### Distance to the site's neighbours and change in volume per atom in point defects in crystals that contain lithium

Calculated with SCAN in GPAW: distance to the site's neighbours and change in volume per atom of 6 point defects in crystals that contain lithium.

| crystal | crystal structure | defect | mean distance to neighbours (Å) | change in volume (%) |
|---|---|---|---|---|
| NaLiSc2Te4 | P4/mmm | 25% Br | 2.946 | -3.0 |
| LiI | rock salt | Br-doped, cell of 32 atoms | 2.869 | -1.4 |
| Li2Si | R-3m | Cd-doped, cell of 24 atoms | 2.903 | 0.0 |
| Li2CdPd | Heusler | 25% In | 2.698 | 0.3 |
| Li2S | antifluorite | Cd-doped, cell of 48 atoms | 2.715 | 2.8 |
| Ba2LiOsO6 | Fm-3m | 16.7% S | 2.316 | 14.7 |

The table shows a tendency: a larger distance to the site's neighbours goes mostly with a smaller change in volume per atom. Against the trend, Cd-doped Li2Si has a larger distance to the site's neighbours than Br-doped LiI, 2.903 Å against 2.869 Å, and a change in volume per atom that is larger, 0.0 % against -1.4 %.